For 9 crystals that contain iron, the table gives the net spin moments per atom outside the frozen 4f shells. These values come from calculations with PBE, carried out in VASP. The mean atomic mass comes straight from the formula and is not an outcome of the calculations.

```
crystal       structure  net moment per atom, without frozen 4f (μB)  mean atomic mass (u)
DyCd2Fe4         I4/mcm                                        1.260                    87
TbAl7Fe5           Imm2                                        0.648                    48
Nd2FeAs2           Ibam                                        0.438                    99
Pr5In4Fe2          Pbam                                        0.236                   116
Dy2Fe3Ni9As7        P-6                                        0.126                    74
Tb9FeMo4       P6_3/mmc                                        0.072                   134
ErAl8Fe2Au2        Cmcm                                        0.000                    68
DyZn8Fe4           Fmmm                                        0.000                    70
Sm3AlFeS7          P6_3                                        0.000                    63
```

Knowing the mean atomic mass of a crystal in this table tells us little about its net spin moment per atom outside the frozen 4f shells.

It should be said that such calculations cannot tell us whether each of these crystals can actually be made. Some are known only on paper.